In this example, GPAW and r2SCAN were used to calculate the density, mean nearest-neighbour distance and formation energy for 20 crystals of four elements, and the results are collected in the table below. Keep in mind that the mean atomic mass needs no calculation of this kind, since the formula already fixes it.

| crystal | structure | density (g/cm³) | mean nearest-neighbour distance (Å) | formation energy (eV/atom) | mean atomic mass (u) |
|---|---|---|---|---|---|
| ZrHfCN | R3m | 10.0 | 2.2975 | -1.5794 | 73.93 |
| LaYRh2As2 | Imm2 | 7.7 | 2.6546 | -1.2477 | 97.25 |
| HfTiSi2Ge2 | P2 | 7.4 | 2.6005 | -0.4298 | 71.30 |
| BaTi2PbO6 | P4/mmm | 7.1 | 2.1416 | -2.9311 | 53.63 |
| CoNiPtSi6 | Imm2 | 6.4 | 2.3324 | -0.4016 | 53.47 |
| LaTiNO2 | I2_12_12_1 | 6.3 | 2.0807 | -2.9799 | 46.56 |
| AlIn3As2N2 | C2 | 5.9 | 2.1600 | -0.3293 | 68.66 |
| SiGe5SnC5 | Pm | 5.6 | 1.9387 | 0.6927 | 47.50 |
| Cd6Te4SeS | P3 | 5.6 | 2.6813 | -0.6180 | 107.99 |
| ZnCdSn2As4 | I-4 | 5.6 | 2.5325 | -0.2332 | 89.36 |
| GaInSbAs | Pmm2 | 5.5 | 2.5888 | -0.2905 | 95.31 |
| Na2TiWO6 | P4/mmm | 5.4 | 2.0242 | -2.5573 | 37.37 |
| AlIn2As2N | I-4m2 | 5.3 | 2.3447 | -0.2334 | 70.08 |
| Ba2SnPbS4 | P2_1 | 5.0 | 2.7457 | -1.5362 | 91.10 |
| SnBN2Cl | I-4m2 | 4.8 | 1.7833 | -0.3302 | 38.60 |
| Mg2AlCuTe4 | I-42m | 4.4 | 2.6656 | -0.7234 | 81.19 |
| Na6SbPTe8 | Amm2 | 4.3 | 2.8372 | -0.6355 | 81.97 |
| MgZnSeS | P3m1 | 3.7 | 2.4293 | -1.2255 | 50.18 |
| LiAgGeS3 | P2_1 | 3.7 | 2.2873 | -0.6809 | 47.27 |
| K3Mg2CdF9 | P-3m1 | 3.6 | 2.1771 | -3.2663 | 29.95 |

- Next, compare mean nearest-neighbour distance and mean atomic mass. In this table, a larger mean nearest-neighbour distance usually goes along with a higher mean atomic mass.
- Not every pair follows it. Compare K3Mg2CdF9 and SiGe5SnC5: the mean nearest-neighbour distance of K3Mg2CdF9 is 2.1771 Å, that of SiGe5SnC5 is 1.9387 Å, but for the mean atomic mass we find 29.95 u for K3Mg2CdF9 and 47.50 u for SiGe5SnC5, so the mean atomic mass of K3Mg2CdF9 is lower.
- Likewise, comparing Na6SbPTe8 and LaYRh2As2 shows that the tendency does not always hold. The mean nearest-neighbour distance is larger for Na6SbPTe8 (2.8372 Å) than for LaYRh2As2 (2.6546 Å), but the mean atomic mass is lower for Na6SbPTe8 (81.97 u) than for LaYRh2As2 (97.25 u).
- A quick scan shows that the mean nearest-neighbour distance ranges from 1.7833 Å for SnBN2Cl up to 2.8372 Å for Na6SbPTe8.